### Crystals of four elements compared by minimum optical phonon frequency, volume per atom and maximum zone-centre phonon frequency without LO shift

The table lists minimum optical phonon frequency, volume per atom and maximum zone-centre phonon frequency without LO shift for 7 crystals of four elements, calculated at the PBEsol level with VASP 6.6.1.

```
crystal,min. optical phonon at Γ (cm⁻¹),volume per atom (Å³),"max. phonon at Γ, no LO shift (cm⁻¹)"
CsNaMgSe2 (P-4m2),-49,31.83,256.60
AlGaIn3P5 (R3m),42,23.28,436.31
NaMg4As2P (P4/mmm),-26,23.11,321.52
TaVCO (P-6m2),64,11.55,691.84
CsRbCu2O4 (Amm2),60,20.51,659.72
NaSr2AsCl2 (P-6m2),43,28.88,208.11
Sc2AlGaSe6 (R3),76,22.33,321.12
```

Where the maximum zone-centre phonon frequency without LO shift is higher, the volume per atom is usually smaller. An exception is AlGaIn3P5: its maximum zone-centre phonon frequency without LO shift is higher than that of Sc2AlGaSe6 (436.31 cm⁻¹ against 321.12 cm⁻¹), yet its volume per atom is larger (23.28 Å³ against 22.33 Å³). CsNaMgSe2 has the largest volume per atom (31.83 Å³), TaVCO the smallest (11.55 Å³). The 3 crystals that contain sodium have a mean volume per atom of 27.94 Å³, against 19.42 Å³ for the rest. In the phonon table, a negative frequency stands for an imaginary one, which shows that the structure is not stable in this form.